We calculated the elastic constant C44 and volume per atom of 8 crystals of space group P312. The method was PET-MAD-S 1.6. The program was UPET. The results are collected in the table below.

| crystal | C44 (GPa) | volume per atom (Å³) |
|---|---|---|
| Ta6CN2 | 154.54 | 13.45 |
| V6CN2 | 141.68 | 10.46 |
| Nb6CN2 | 92.45 | 13.71 |
| LiMgAlF6 | 68.96 | 9.75 |
| MoGePbO6 | 37.18 | 13.48 |
| BaLiGaF6 | 32.78 | 14.53 |
| BaMoGeO6 | 31.72 | 14.48 |
| NaCaLaCl6 | 17.58 | 28.76 |

The volume per atom is largest for NaCaLaCl6. Its value is 28.76 Å³. The volume per atom is smallest for LiMgAlF6. Its value is 9.75 Å³. Now compare the elastic constant C44 with the volume per atom. Crystals with a higher elastic constant C44 mostly have a smaller volume per atom. This is a tendency, not a strict rule. Here is one exception. The elastic constant C44 of Ta6CN2 is 154.54 GPa, and that of LiMgAlF6 is 68.96 GPa. So Ta6CN2 has the higher elastic constant C44. But the volume per atom of Ta6CN2 is larger: 13.45 Å³, compared with 9.75 Å³ for LiMgAlF6. Consider V6CN2 10.46 Å³, Nb6CN2 13.71 Å³, Ta6CN2 13.45 Å³. From one crystal to the next, one element moves down its group. The volume per atom goes up at some steps and down at others.